## The surface energy and work function of films with (001) faces

For 12 films with (001) faces, the surface energy and work function were calculated with PBEsol using VASP, and the results are collected in the following table.

\begin{tabular}{lrrrr}
\hline
crystal & crystal structure & film & surface energy (J/m²) & work function (eV) \\
\hline
GaPd2(001) & Pnma & 11.7 Å & 1.7 & 4.588 \\
Mn2Co(001) & Fmmm & 6.0 Å & 3.3 & 5.101 \\
Na4IrO4(001) & I4/m & 7.0 Å & 0.5 & 3.311 \\
NiSbS(001) & P2\_13 & 8.8 Å & 0.6 & 4.602 \\
Ag(001) & fcc & 18.2 Å & 1.1 & 4.392 \\
Al2CuAu(001) & P2\_1/m & 18.9 Å & 1.6 & 4.557 \\
Ir(001) & fcc & 17.3 Å & 3.4 & 5.676 \\
ZrHf2C3(001) & Immm & 4.9 Å & 4.0 & 3.736 \\
TaSi2(001) & I4/mmm & 12.3 Å & 2.2 & 4.202 \\
NiSi(001) & Pmmn & 9.4 Å & 2.1 & 4.604 \\
WMoC(001) & P2\_1/c & 12.1 Å & 3.5 & 4.295 \\
RuGe(001) & P2\_13 & 7.2 Å & 1.9 & 4.719 \\
\hline
\end{tabular}

Comparing the work function with the surface energy across the table reveals no clear trend. Comparing NiSbS(001) with NiSi(001) is instructive here: their work function differs only slightly, 4.602 eV against 4.604 eV, while their surface energy is clearly different, 0.6 J/m² against 2.1 J/m².